## Distance to the site's neighbours, substitution energy and change in volume per atom for mercury-doped crystals

The table lists the distance to the site's neighbours, substitution energy and change in volume per atom of 19 mercury-doped crystals, calculated with MACE-MPA-0+D3(BJ) in MACE 0.3.16.

```
crystal     crystal structure                      defect  mean distance to neighbours (Å)  substitution energy (eV)  change in volume (%)
AlIn5P6                    Pm  Hg-doped, cell of 24 atoms                           2.5372                      0.83                  −0.6
InP               zinc blende  Hg-doped, cell of 32 atoms                           2.5674                      0.77                  −0.4
GaInAs2                   R3m  Hg-doped, cell of 28 atoms                           2.6090                      0.73                  −0.2
GaInTe2                 P-6m2  Hg-doped, cell of 32 atoms                           2.8525                      0.58                  −0.2
Ga4In2AsP5                 Cm  Hg-doped, cell of 24 atoms                           2.5208                      0.80                  −0.1
Al2In3As5                 R3m  Hg-doped, cell of 40 atoms                           2.6079                      0.78                  −0.1
Zn5Te4Se                  R3m  Hg-doped, cell of 40 atoms                           2.7842                      0.76                   1.1
ZnSnTe2                   R3m  Hg-doped, cell of 28 atoms                           2.7923                      0.66                   1.3
CsKScAgCl6              F-43m  Hg-doped, cell of 40 atoms                           2.7328                      0.72                   1.4
Ga4SeS3                    Cm  Hg-doped, cell of 32 atoms                           2.6332                      1.36                   1.6
Al4TeSeS2                P3m1  Hg-doped, cell of 32 atoms                           2.6816                      1.04                   2.0
AlAgS2                  I-42d  Hg-doped, cell of 32 atoms                           2.5308                      3.10                   2.1
Ga5InN6                  P3m1  Hg-doped, cell of 36 atoms                           2.2546                      4.26                   2.3
Cu2AgPS4                I-42m  Hg-doped, cell of 32 atoms                           2.5388                      0.92                   2.6
GaInO3                    R32  Hg-doped, cell of 40 atoms                           2.3515                      4.67                   2.6
ScGaO3                     Cm  Hg-doped, cell of 30 atoms                           2.3734                      8.22                   3.0
K2NaGaAs2                C2/c  Hg-doped, cell of 24 atoms                           2.7685                      1.11                   3.1
AlGaH6                   Imma  Hg-doped, cell of 32 atoms                           1.9212                      2.70                   6.4
AlGaBAs3               C222_1  Hg-doped, cell of 24 atoms                           2.5604                      0.36                   6.5
```

Across the table the substitution energy ranges from 0.36 eV for Hg-doped AlGaBAs3 to 8.22 eV for Hg-doped ScGaO3. There is a general tendency for the substitution energy to be lower in crystals where the distance to the site's neighbours is larger. Compare Hg-doped K2NaGaAs2 and Hg-doped AlGaBAs3: the distance to the site's neighbours of Hg-doped K2NaGaAs2 is larger (2.7685 Å against 2.5604 Å), while its substitution energy of 1.11 eV is higher than the 0.36 eV of Hg-doped AlGaBAs3. Similar distances to the site's neighbours do not imply similar substitution energies: Hg-doped GaInO3 and Hg-doped ScGaO3 have distances to the site's neighbours of 2.3515 Å and 2.3734 Å but substitution energies of 4.67 eV and 8.22 eV. The pure elements serve as the reservoir for added or removed atoms, and all defects are neutral.